We consider 11 crystals of space group R3 that contain chlorine. Their maximum atomic spin moment, formation energy and lattice parameter a, given in the table, are results of rev-vdW-DF2 calculations carried out in VASP 6.6.1. The mean atomic mass requires no calculation of the kind described above, since it is fixed by the formula.

```
crystal    max. spin moment of an atom (μB)  formation energy (eV/atom)  mean atomic mass (u)  a (Å)
AgAuReCl6                             2.215                      -0.525                 78.19   6.47
LiAuReCl6                             2.254                      -0.841                 66.98   6.38
CoSnCl6                               2.460                      -0.933                 48.79   6.19
CrNiCl6                               2.698                      -0.956                 40.42   5.88
LiAuMoCl6                             1.655                      -0.997                 56.95   6.36
CrCoCl6                               2.766                      -1.039                 40.45   5.83
Cr2Br3Cl3                             2.877                      -1.146                 56.26   6.15
MnCrCl6                               3.591                      -1.170                 39.95   5.96
TiFeCl6                               3.530                      -1.391                 39.55   6.04
ScFeCl6                               3.826                      -1.564                 39.19   6.18
Cr2Cl3F3                              2.838                      -1.899                 33.42   5.60
```

A larger lattice parameter a is generally accompanied by a higher mean atomic mass in this table. The tendency does not hold in every case. Compare ScFeCl6 and CrCoCl6: the former has the larger lattice parameter a (6.18 Å against 5.83 Å), but its mean atomic mass is lower (39.19 u against 40.45 u). Consider, too, TiFeCl6 and CrNiCl6. Here TiFeCl6 has the larger lattice parameter a, 6.04 Å against 5.88 Å, while its mean atomic mass of 39.55 u is lower than that of CrNiCl6 (40.42 u). The lattice parameter a ranges from 5.60 Å for Cr2Cl3F3 to 6.47 Å for AgAuReCl6.